Calculated substitution energy and density of states near the Fermi level of arsenic-doped crystals

We report the calculated substitution energy and density of states near the Fermi level of 13 arsenic-doped crystals. All values come from PBE runs in VASP 6.6.1.

| crystal | crystal structure | defect | substitution energy (eV) | DOS within 0.4 eV of the Fermi level (states/eV per atom) |
|---|---|---|---|---|
| ZrHfTiN3 | P3m1 | As-doped, cell of 24 atoms | 5.259 | 0.38 |
| WSi2C3 | P3m1 | As-doped, cell of 48 atoms | 2.874 | 0.30 |
| TaSn2Se3S3 | – | As-doped, sheet, cell of 27 atoms | 1.522 | 0.19 |
| Si3Ge2Sn2C3 | P3m1 | As-doped, cell of 30 atoms | 1.378 | 0.19 |
| W3Si5Ge | Imm2 | As-doped, cell of 27 atoms | 1.215 | 0.19 |
| TaW3Si8 | I4/mmm | As-doped, cell of 24 atoms | 0.891 | 0.22 |
| Si | I4_1/amd | As-doped, cell of 32 atoms | 0.331 | 0.38 |
| PdBi | NiAs type | As-doped, cell of 32 atoms | 0.280 | 0.51 |
| AuSb2 | Pa-3 | As-doped, cell of 24 atoms | 0.200 | 0.43 |
| La4BiSb | I4mm | As-doped, cell of 30 atoms | -0.137 | 1.19 |
| ScCuSi | P-62m | As-doped, cell of 27 atoms | -0.285 | 0.25 |
| Si3Sn | C2/m | As-doped, cell of 32 atoms | -0.472 | 0.20 |
| Si5C | C2/m | As-doped, cell of 36 atoms | -0.708 | 0.10 |

Knowing the substitution energy of a crystal in this table says little about its density of states near the Fermi level. Averaged over the 8 crystals that contain silicon, the density of states near the Fermi level is 0.23 states/eV per atom. The remaining crystals average 0.54 states/eV per atom. The highest density of states near the Fermi level belongs to As-doped La4BiSb (1.19 states/eV per atom), the lowest to As-doped Si5C (0.10 states/eV per atom). The defects considered carry no charge. Their energies are given for atoms exchanged with the pure elements.